We calculated the mean nearest-neighbour distance, electron affinity and surface energy of 10 films with (11-20) faces with PBEsol, using VASP. The results are summarized in the table.

| crystal | crystal structure | film | mean nearest-neighbour distance (Å) | electron affinity (eV) | surface energy (J/m²) |
|---|---|---|---|---|---|
| MgGeN2(11-20) | P3m1 | 9.6 Å | 1.8547 | 4.01 | 1.16 |
| MgZn2CdS4(11-20) | R3m | 7.8 Å | 2.3168 | 3.75 | 0.45 |
| ZnCdNF(11-20) | P3m1 | 5.1 Å | 2.0165 | 4.80 | 0.73 |
| CdHgSeS(11-20) | R3m | 8.5 Å | 2.5108 | 4.63 | 0.27 |
| MgZnCdO3(11-20) | P3m1 | 4.6 Å | 1.9280 | 4.30 | 1.45 |
| Cd2HgTe2Se(11-20) | P3m1 | 6.7 Å | 2.6951 | 4.07 | 0.26 |
| AuSbTe2(11-20) | R3m | 4.2 Å | 2.6723 | 3.88 | 0.39 |
| AlGaIn2O6(11-20) | R-3 | 10.5 Å | 1.9308 | 5.19 | 1.03 |
| In3SbPN(11-20) | P3m1 | 6.1 Å | 2.3819 | 4.55 | 0.43 |
| AlAs(11-20) | wurtzite | 16.0 Å | 2.4410 | 3.91 | 0.74 |

The electron affinity does not follow the mean nearest-neighbour distance in any clear way across this set. Among these crystals, AlGaIn2O6(11-20) has the largest electron affinity (5.19 eV) and MgZn2CdS4(11-20) the smallest (3.75 eV). The crystals MgZnCdO3(11-20) and AlGaIn2O6(11-20) have nearly the same mean nearest-neighbour distance (1.9280 Å and 1.9308 Å), but clearly different values of the electron affinity: 4.30 eV and 5.19 eV. Of the crystals listed, 3 contain magnesium. Their mean electron affinity is 4.02 eV, compared with 4.43 eV for the others.